**Table of density of states near the Fermi level and maximum shift of a host atom for point defects in crystals that contain titanium**

The table contains 8 point defects in crystals that contain titanium. For each crystal it shows the density of states near the Fermi level and maximum shift of a host atom, calculated with r2SCAN in VASP.

<table>
<tr><th>crystal</th><th>crystal structure</th><th>defect</th><th>DOS within 0.4 eV of the Fermi level (states/eV per atom)</th><th>max. shift of a host atom (Å)</th></tr>
<tr><td>TiNb7N8</td><td>Pmm2</td><td>N vacancy (site 1 of 4), cell of 31 atoms</td><td>0.3</td><td>0.04</td></tr>
<tr><td>Ti3Sb</td><td>Pm-3n</td><td>H interstitial, cell of 33 atoms</td><td>1.4</td><td>0.04</td></tr>
<tr><td>HfTiN2</td><td>P4/mmm</td><td>Hf vacancy, cell of 31 atoms</td><td>0.4</td><td>0.11</td></tr>
<tr><td>ZrHfTiN3</td><td>P3m1</td><td>Zr vacancy, cell of 23 atoms</td><td>0.3</td><td>0.12</td></tr>
<tr><td>HfTiC2</td><td>R-3m</td><td>C vacancy, cell of 27 atoms</td><td>0.2</td><td>0.13</td></tr>
<tr><td>TiSiGe</td><td>Fdd2</td><td>Ti vacancy, cell of 35 atoms</td><td>0.4</td><td>0.15</td></tr>
<tr><td>HfTi3Si8</td><td>Amm2</td><td>Ti vacancy (site 2 of 2), cell of 35 atoms</td><td>0.2</td><td>0.16</td></tr>
<tr><td>Ti3NbO8</td><td>Cmmm</td><td>Ti vacancy (site 2 of 2), cell of 23 atoms</td><td>0.5</td><td>0.19</td></tr>
</table>

In this table, the maximum shift of a host atom and the density of states near the Fermi level show no clear relation.